Crystals that contain ruthenium compared by product of resistivity and mean free path and Drude plasma energy

For 11 crystals that contain ruthenium we tabulate the product of resistivity and mean free path and Drude plasma energy. These are computed results, obtained with PBE using VASP 6.6.1. Note for reference: the atomic positions and cells were relaxed with PBEsol before these calculations were run. We include the mean atomic mass for comparison, but it is derived from the formula rather than from the calculations.

\begin{tabular}{lrrrr}
\hline
crystal & structure & mean atomic mass (u) & resistivity × mean free path (×10⁻¹⁶ Ω m²) & Drude plasma energy (eV) \\
\hline
RhRu & R-3m & 102.0 & 4.096 & 9.34 \\
RuMo & R-3m & 98.5 & 4.648 & 8.76 \\
IrRu & P-3m1 & 146.6 & 5.125 & 8.00 \\
NiRu & R-3m & 79.9 & 4.611 & 7.58 \\
RhRu & P-3m1 & 102.0 & 4.896 & 7.56 \\
RuWGe2 & Heusler & 107.5 & 6.281 & 6.15 \\
VRu & CsCl type & 76.0 & 5.012 & 6.07 \\
IrRuSiGe & P4mm & 98.5 & 10.266 & 5.84 \\
TiRu & CsCl type & 74.5 & 14.389 & 4.99 \\
ZrRu & CsCl type & 96.1 & 15.736 & 4.95 \\
NiRuSiGe & P4mm & 65.1 & 12.742 & 4.84 \\
\hline
\end{tabular}

The product of resistivity and mean free path and the Drude plasma energy tend to move in opposite directions: a larger product of resistivity and mean free path mostly goes with a lower Drude plasma energy. One case running against this is IrRu, whose product of resistivity and mean free path (5.125 ×10⁻¹⁶ Ω m²) exceeds that of RhRu (P-3m1) (4.896 ×10⁻¹⁶ Ω m²) while its Drude plasma energy (8.00 eV) is higher than that of RhRu (P-3m1) (7.56 eV).